## Results for crystals of space group Cc: Debye temperature, density and volume per atom

The table lists the Debye temperature, density and volume per atom of 11 crystals of space group Cc, calculated with MACE-MPA-0 in MACE.

\begin{tabular}{lrrr}
\hline
crystal & elastic Debye temperature (K) & density (g/cm³) & volume per atom (Å³) \\
\hline
Ca2MgS3 & 254.12 & 1.95 & 28.49 \\
Ca2MgSe3 & 162.90 & 2.89 & 32.69 \\
Ca2MgTe3 & 151.22 & 3.27 & 41.28 \\
YMg2PO6 & 469.09 & 3.73 & 11.78 \\
Na4PbO3 & 224.30 & 3.99 & 18.05 \\
MnAgAsS3 & 197.08 & 4.14 & 22.31 \\
ThPbI2Br4 & 101.03 & 4.91 & 42.79 \\
GaCuHg2Se3S & 186.43 & 6.53 & 25.56 \\
Lu4NbAlO10 & 338.58 & 7.14 & 14.24 \\
Ni3PdGe4 & 325.52 & 8.22 & 14.47 \\
Hf2SiN4 & 431.09 & 8.95 & 11.68 \\
\hline
\end{tabular}

No crystal in the table has a Debye temperature above that of YMg2PO6, which is 469.09 K, and none has one below that of ThPbI2Br4, which is 101.03 K. The Debye temperature mostly runs against the volume per atom: crystals with a larger volume per atom generally show a lower Debye temperature. An exception can be seen in Ca2MgS3 and MnAgAsS3. With a volume per atom of 28.49 Å³ against 22.31 Å³, Ca2MgS3 has the larger volume per atom, and still its Debye temperature is higher: 254.12 K against 197.08 K for MnAgAsS3.